This table lists the volume per atom and density of 11 crystals of space group P3m1, calculated with r2SCAN in the unnamed code. Unlike the other columns, the mean atomic mass is simply worked out from each formula.

| crystal | volume per atom (Å³) | mean atomic mass (u) | density (g/cm³) |
|---|---|---|---|
| Si5C | 16.769 | 25.41 | 2.52 |
| Si4SnC3 | 13.385 | 33.39 | 4.14 |
| Mg2Zn2TeS3 | 23.394 | 50.39 | 3.58 |
| Ni3Cu3SeS5 | 16.112 | 50.50 | 5.20 |
| Zn6SeS5 | 20.097 | 52.63 | 4.35 |
| Ga6AsP5 | 20.652 | 54.01 | 4.34 |
| SiGe2 | 21.798 | 57.78 | 4.40 |
| Ga3SbP2 | 22.956 | 65.48 | 4.74 |
| TiCuAg | 15.364 | 73.09 | 7.90 |
| Al3GaIn2Sb6 | 31.201 | 92.57 | 4.93 |
| HfWN | 13.580 | 125.45 | 15.34 |

At 15.34 g/cm³, the density of HfWN is the highest density here. The lowest density is that of Si5C, at 2.52 g/cm³. In most cases, the crystals with a higher mean atomic mass also show a higher density. SiGe2 and Ni3Cu3SeS5 go against the trend. With 57.78 u against 50.50 u, SiGe2 has the higher mean atomic mass, yet its density of 4.40 g/cm³ is lower than the 5.20 g/cm³ of Ni3Cu3SeS5. Although its atoms are heavier, SiGe2 is less dense than Ni3Cu3SeS5. This comes down to volume per atom, which is 21.798 Å³ for SiGe2 and 16.112 Å³ for Ni3Cu3SeS5. Density is mean atomic mass over volume per atom, and here the difference in volume outweighs the difference in mass.

These calculations don't settle whether all of the crystals can be made, and some have so far appeared only on paper.